Calculated maximum zone-centre phonon frequency without LO shift and mean nearest-neighbour distance for crystals that contain silicon

We look at 10 crystals that contain silicon in this table. The maximum zone-centre phonon frequency without LO shift and mean nearest-neighbour distance were calculated with LDA, using VASP. No calculation is behind the mean atomic mass. You can read it off the formula.

```
crystal,structure,"max. phonon at Γ, no LO shift (cm⁻¹)",mean atomic mass (u),mean nearest-neighbour distance (Å)
Si2N2O,Cmc2_1,1078,20.0,1.6624
TaAlSi2O8,I-4m2,1081,32.7,1.6769
ZrSi7C8,P3m1,920,24.0,1.8991
CrSi2,P6_222,486,36.1,2.4442
SiGe2Sn,P3m1,356,73.0,2.4747
WSi2,P6_422,421,80.0,2.5535
TaSi,Cmmm,400,104.5,2.5671
TiWSi2,Pmm2,441,72.0,2.5878
MoSiGe,I4mm,364,65.6,2.6041
Mg2Si,antifluorite,288,25.6,2.7143
```

In most cases a higher maximum zone-centre phonon frequency without LO shift goes with a smaller mean nearest-neighbour distance. The tendency does not always hold. For TiWSi2 the maximum zone-centre phonon frequency without LO shift is 441 cm⁻¹, for SiGe2Sn it is 356 cm⁻¹. The mean nearest-neighbour distance of TiWSi2 is 2.5878 Å, which is larger than the 2.4747 Å of SiGe2Sn. TaAlSi2O8 has the highest maximum zone-centre phonon frequency without LO shift in the table, at 1081 cm⁻¹. Mg2Si has the lowest maximum zone-centre phonon frequency without LO shift, at 288 cm⁻¹.